The table lists distance to the site's neighbours and change in volume per atom for 6 point defects in crystals that contain tin. All values were calculated with PBEsol in Quantum ESPRESSO 7.5.

```json
[
  {"crystal": "SiSn", "crystal structure": "R3m", "defect": "4.76% Al", "mean distance to neighbours (Å)": 2.635, "change in volume (%)": 0.29},
  {"crystal": "Si7Sn", "crystal structure": "P-4m2", "defect": "Ga-doped, cell of 32 atoms", "mean distance to neighbours (Å)": 2.393, "change in volume (%)": 0.37},
  {"crystal": "CuSn", "crystal structure": "NiAs type", "defect": "Zn-doped, cell of 32 atoms", "mean distance to neighbours (Å)": 2.698, "change in volume (%)": 0.88},
  {"crystal": "SiGe6Sn5", "crystal structure": "P3m1", "defect": "16.7% As", "mean distance to neighbours (Å)": 2.505, "change in volume (%)": 0.95},
  {"crystal": "Si2Ge3SnN8", "crystal structure": "Imm2", "defect": "Al-doped, cell of 28 atoms", "mean distance to neighbours (Å)": 2.003, "change in volume (%)": 1.14},
  {"crystal": "BaSrTiSnO6", "crystal structure": "I-4", "defect": "Sb-doped, cell of 40 atoms", "mean distance to neighbours (Å)": 2.057, "change in volume (%)": 2.43}
]
```

The distance to the site's neighbours ranges from 2.003 Å for Al-doped Si2Ge3SnN8 to 2.698 Å for Zn-doped CuSn. Crystals with a larger change in volume per atom mostly have a smaller distance to the site's neighbours. Zn-doped CuSn and SiSn with 4.76% Al go against this. Zn-doped CuSn has the larger change in volume per atom (0.88 % against 0.29 %), yet its distance to the site's neighbours is larger: 2.698 Å against 2.635 Å.